Listed are 15 crystals that contain magnesium with their shear modulus and formation energy, each calculated with LDA in VASP.

\begin{tabular}{lrr}
\hline
crystal & shear modulus (GPa) & formation energy (eV/atom) \\
\hline
Mg5SeS4 (I4/mmm) & 55.62 & -1.53 \\
Mg2CdCu (Heusler) & 25.56 & -0.07 \\
Mg4HgO5 (Immm) & 78.91 & -2.49 \\
Mg8Si3Ge (Pm-3m) & 45.71 & -0.21 \\
Mg2AsI (P3m1) & 9.62 & -0.71 \\
LiMgN (half-Heusler) & 92.76 & -0.92 \\
MgAg2 (Immm) & 27.80 & -0.20 \\
MgZrInIr (F-43m) & 54.63 & -0.55 \\
CaMg4O5 (Immm) & 116.31 & -3.11 \\
MgZrTlIr (F-43m) & 36.55 & -0.34 \\
MgZn2Se3 (Imm2) & 23.55 & -0.84 \\
Mg2GaAgTe4 (I-42m) & 14.66 & -0.51 \\
Ca2MgO3 (P-3m1) & 89.74 & -3.25 \\
MgSiO3 (C2/m) & 91.78 & -3.18 \\
MgP2O6 (C2/m) & 52.46 & -2.56 \\
\hline
\end{tabular}

The formation energy ranges from -3.25 eV/atom for Ca2MgO3 to -0.07 eV/atom for Mg2CdCu. Where the formation energy is higher, the shear modulus is mostly lower.

An exception is Mg8Si3Ge: its formation energy is higher than that of Mg2AsI (-0.21 eV/atom against -0.71 eV/atom), yet its shear modulus is higher (45.71 GPa against 9.62 GPa). Among the crystals, 5 contain oxygen. Their mean formation energy is -2.92 eV/atom, that of the others -0.59 eV/atom.